# Crystals that contain silver: band gap, effective hole mass and effective electron mass

The rows hold 10 crystals that contain silver. Their band gap, effective hole mass and effective electron mass are calculated values, obtained with PBE in VASP 6.6.1. The geometries come from an earlier relaxation with PBEsol. The mean atomic masses need no calculation. The formulas fix them. Band gaps from PBE are usually smaller than measured ones. Whether each of these crystals can be made is not shown by such calculations. Some are purely hypothetical.

| crystal | structure | mean atomic mass (u) | band gap (eV) | hole mass (mₑ) | electron mass (mₑ) |
|---|---|---|---|---|---|
| K4CuAgP2 | C2/m | 48.7 | 1.18 | 1.959 | 0.390 |
| NaAgCl2 | Amm2 | 50.4 | 1.69 | 1.504 | 0.317 |
| VAg3O4 | C2/c | 54.8 | 0.86 | 1.131 | 1.292 |
| Cs2Ag2SiGeO6 | C2 | 56.5 | 1.62 | 1.162 | 0.421 |
| NbVAg6O8 | C2 | 57.4 | 0.95 | 1.329 | 1.542 |
| NbAg3O4 | C2/c | 60.1 | 0.97 | 1.571 | 1.848 |
| MgAg6Cl8 | Fm-3m | 63.7 | 1.16 | 0.677 | 0.287 |
| LiAgP2Se6 | C2 | 65.1 | 0.62 | 0.438 | 0.545 |
| CuAgBr2 | R3m | 82.8 | 0.46 | 0.488 | 0.141 |
| Mg2Ag4SiGeTe8 | C2 | 100.1 | 0.42 | 0.178 | 0.094 |

Sort the rows by effective hole mass, and the mean atomic mass mostly falls. NbAg3O4 and VAg3O4 go against this. NbAg3O4 has the larger effective hole mass (1.571 mₑ against 1.131 mₑ) but the higher mean atomic mass (60.1 u against 54.8 u). The largest effective hole mass belongs to K4CuAgP2 (1.959 mₑ), and the smallest effective hole mass to Mg2Ag4SiGeTe8 (0.178 mₑ).